All surface energy and mean nearest-neighbour distance values in the following table come from PBE calculations in VASP. The table covers 14 films with (100) faces that contain silicon.

```
crystal	crystal structure	film	surface energy (J/m²)	mean nearest-neighbour distance (Å)
NiRuSi4(100)	C2/m	18.8 Å	1.18	2.3411
SmPtSi3(100)	I4mm	4.3 Å	1.04	2.5760
Co2NiSi6(100)	I4/mmm	5.7 Å	1.62	2.3048
HfNiSi2(100)	Pmn2_1	5.8 Å	1.40	2.4515
TaSi2(100)	I4/mmm	9.8 Å	2.46	2.6125
Si3Pb2C5(100)	C2	3.7 Å	1.23	1.8721
SrAg2Si2(100)	I4/mmm	4.4 Å	0.91	2.5867
NiPdSiGe(100)	Pmn2_1	8.4 Å	1.28	2.3548
TaIrSi2(100)	Pmn2_1	10.3 Å	1.29	2.4792
CaNi2Si2(100)	I4/mmm	8.0 Å	1.35	2.4068
NiPtSi2(100)	Pmn2_1	3.5 Å	1.54	2.2486
NiPtSiGe(100)	P2_1	9.7 Å	0.61	2.4100
HfSiO4(100)	I-4m2	7.5 Å	0.72	1.8078
YSi(100)	Cmcm	4.3 Å	1.55	2.6577
```

Sorting the table by surface energy does not bring the mean nearest-neighbour distance values into any recognizable order. The surface energy ranges from 0.61 J/m² for NiPtSiGe(100) up to 2.46 J/m² for TaSi2(100).